### Gap between filled and empty levels and maximum shift of a host atom computed for point defects in crystals that contain magnesium

For 8 point defects in crystals that contain magnesium, the gap between filled and empty levels and maximum shift of a host atom were calculated at the PBEsol level using VASP 6.6.1. The results are collected in the following table.

```
crystal,crystal structure,defect,gap between filled and empty levels (eV),max. shift of a host atom (Å)
Mg3ZnO4,Cmmm,"Mg-on-Zn antisite, −1% biaxial strain in the (001) plane, cell of 32 atoms",3.6,0.03
MgZn4CdO6,P2/m,"Mg-on-Zn antisite (site 2 of 2), cell of 24 atoms",0.9,0.03
CaMg2Bi2,P-3m1,"Mg-on-Ca antisite, cell of 30 atoms",0.2,0.09
MgSe,zinc blende,"Se-on-Mg antisite, cell of 32 atoms",1.5,0.17
MgZnW2O8,P2,"Mg-on-W antisite (site 1 of 2), cell of 24 atoms",0.0,0.18
Mg3TeSe2,P-3m1,"Cu interstitial, cell of 55 atoms",0.0,0.20
MgZnO2,Pm,"Zn vacancy (site 2 of 3), cell of 23 atoms",0.0,0.23
Mg3Sb2,P-3m1,"Sb vacancy, −1.5% biaxial strain in the (0001) plane, cell of 44 atoms",0.0,0.56
```

In general, the larger the gap between filled and empty levels, the smaller the maximum shift of a host atom, although the trend is not strict. An exception: the Se-on-Mg antisite in MgSe has a larger gap between filled and empty levels than the Mg-on-Zn antisite in MgZn4CdO6 (1.5 eV and 0.9 eV), but the maximum shift of a host atom of the Se-on-Mg antisite in MgSe, 0.17 Å, is larger than that of the Mg-on-Zn antisite in MgZn4CdO6, 0.03 Å.